In the following table I have gathered the lattice parameter c, maximum atomic spin moment and mean nearest-neighbour distance of 6 crystals of space group P312, which were obtained from r2SCAN+rVV10 calculations carried out in the unnamed code.

```
crystal    c (Å)  max. spin moment of an atom (μB)  mean nearest-neighbour distance (Å)
KLiMnCl6  6.7313                               3.0                                2.390
KMnAgCl6  6.2869                               3.1                                2.420
KNaMnCl6  6.3337                               3.0                                2.419
SrMnWO6   5.3184                               2.6                                1.964
KMnCuCl6  6.7318                               3.9                                2.466
SrMnTeO6  5.3788                               2.6                                1.971
```

The maximum atomic spin moment and the mean nearest-neighbour distance appear to be linked, since a larger maximum atomic spin moment generally comes with a larger mean nearest-neighbour distance in this set.

However, such calculations say nothing about whether all of these crystals can be made, and some exist only as theoretical structures.